## Mean nearest-neighbour distance, minimum direct gap, effective hole mass and density for crystals that contain indium, as calculated

For 14 crystals that contain indium, the table gives the mean nearest-neighbour distance, minimum direct gap, effective hole mass and density. These are calculated values, obtained with r2SCAN in VASP.

| crystal | structure | mean nearest-neighbour distance (Å) | minimum direct gap (eV) | hole mass (mₑ) | density (g/cm³) |
|---|---|---|---|---|---|
| AlInCu2O4 | P2/m | 1.891 | 1.51 | 1.160 | 5.869 |
| Sc2AlInO6 | P-6m2 | 2.001 | 3.26 | 1.417 | 4.628 |
| Sc3InO6 | Cm | 2.050 | 4.30 | 2.704 | 4.617 |
| AlIn7N8 | Pm | 2.088 | 0.36 | 0.165 | 6.559 |
| Sc5InN6 | P-6m2 | 2.153 | 1.77 | 0.334 | 4.276 |
| Al2InBP4 | Cm | 2.208 | 0.75 | 0.394 | 3.258 |
| YIn4N5 | I4/m | 2.289 | 1.23 | 0.571 | 7.842 |
| YSc2In2N5 | R-3m | 2.307 | 1.58 | 0.436 | 6.317 |
| KLi2InF6 | Fm-3m | 2.323 | 5.42 | 1.974 | 2.582 |
| Al3InAs2P2 | Pmm2 | 2.427 | 1.71 | 0.294 | 3.699 |
| Al2In6AsP7 | P3m1 | 2.486 | 1.45 | 0.269 | 4.356 |
| GaIn5P6 | P-4m2 | 2.514 | 1.11 | 0.184 | 4.637 |
| Al2InSbAs2 | I-4m2 | 2.546 | 1.10 | 0.178 | 4.545 |
| Al4InSb4P | I-4 | 2.554 | 1.80 | 0.237 | 4.342 |

If we compare two crystals, the one with the larger effective hole mass will in most cases also have the larger minimum direct gap. YIn4N5 and Al4InSb4P go against the tendency. Although the effective hole mass of YIn4N5 is larger (0.571 mₑ versus 0.237 mₑ), its minimum direct gap is smaller than that of Al4InSb4P (1.23 eV versus 1.80 eV). AlInCu2O4 and Sc5InN6 also go against the tendency. Although AlInCu2O4 has the larger effective hole mass (1.160 mₑ compared with 0.334 mₑ), its minimum direct gap (1.51 eV) is smaller than that of Sc5InN6 (1.77 eV). Splitting the table in two, we find a mean effective hole mass of 1.760 mₑ for the 3 crystals that contain oxygen and of 0.458 mₑ for the rest. The effective hole mass is largest for Sc3InO6, at 2.704 mₑ, and smallest for AlIn7N8, at 0.165 mₑ. These calculations say nothing about whether each crystal can be made. Several are known only on paper.